**Calculated minimum direct gap, effective hole mass and mean nearest-neighbour distance of crystals of 5 elements**

This table gathers calculated values of the minimum direct gap, effective hole mass and mean nearest-neighbour distance for 9 crystals of 5 elements. All of them come from PBEsol calculations run in VASP.

| crystal | minimum direct gap (eV) | hole mass (mₑ) | mean nearest-neighbour distance (Å) |
|---|---|---|---|
| Li4Ti2SiPbO10 (P-4m2) | 1.97 | 1.61 | 1.829 |
| NaLiTa2Ge2O10 (C2) | 3.39 | 4.39 | 1.854 |
| MgHfCdGeO6 (R3) | 3.01 | 2.05 | 1.967 |
| Y2ScAlGaN5 (Cm) | 1.36 | 0.49 | 2.106 |
| BaAlGaCl2O3 (P-62c) | 3.17 | 0.88 | 2.126 |
| SrHfTiPbO6 (Pmmm) | 2.37 | 0.49 | 2.140 |
| BaCaZrHfO6 (I-4) | 3.89 | 1.27 | 2.178 |
| KLaNbBiO6 (F-43m) | 0.62 | 0.34 | 2.199 |
| CaAlInTe2S2 (C2) | 2.25 | 0.44 | 2.456 |

Comparing the columns shows that a smaller effective hole mass mostly accompanies a larger mean nearest-neighbour distance, even if the pattern has exceptions. The tendency does not hold for BaCaZrHfO6 and Y2ScAlGaN5. Here the crystal with the larger mean nearest-neighbour distance is BaCaZrHfO6 (2.178 Å against 2.106 Å), but the effective hole mass of BaCaZrHfO6 (1.27 mₑ) is larger than that of Y2ScAlGaN5 (0.49 mₑ). A similar mean nearest-neighbour distance, 1.829 Å for Li4Ti2SiPbO10 and 1.854 Å for NaLiTa2Ge2O10, does not lead to a similar effective hole mass here: the values are 1.61 mₑ and 4.39 mₑ.